The numbers below are calculated, not measured: Poisson's ratio and Debye temperature for 14 crystals that contain indium, obtained with PET-OMAD-S in UPET.

```
crystal             Poisson's ratio  elastic Debye temperature (K)
GaIn3Sb3P (Pmm2)               0.30                            214
In4BiP3 (P-43m)                0.31                            223
Al2Ga3InN6 (R3)                0.27                            608
LiIn2CuS4 (I-4)                0.33                            264
In2Ag2Te3S (C2)                0.36                            165
AlGaIn2Sb2As2 (Cm)             0.29                            237
Sc4InN5 (C2/m)                 0.23                            726
Al3InP4 (I-42m)                0.29                            419
Al2Ga3InP6 (Cm)                0.28                            394
Al2In2Sb3As (R3m)              0.30                            227
Al2InSbAs2 (Imm2)              0.30                            267
ScTaIn2As2 (F222)              0.28                            311
Sc3InN4 (Pm-3m)                0.22                            727
In2CoAg3O6 (C2/m)              0.37                            316
```

Of all the entries, Sc3InN4 has the lowest Poisson's ratio (0.22), while In2CoAg3O6 has the highest (0.37). On the whole, Poisson's ratio and Debye temperature move in opposite directions here. Where the Poisson's ratio is higher, the Debye temperature is usually lower. In2CoAg3O6 and GaIn3Sb3P go against the trend. The Poisson's ratio is higher for In2CoAg3O6 (0.37 versus 0.30), but the Debye temperature of In2CoAg3O6 (316 K) is higher than that of GaIn3Sb3P (214 K). If you take the 3 entries that contain nitrogen, their Poisson's ratio averages 0.24. For the others the average is 0.31.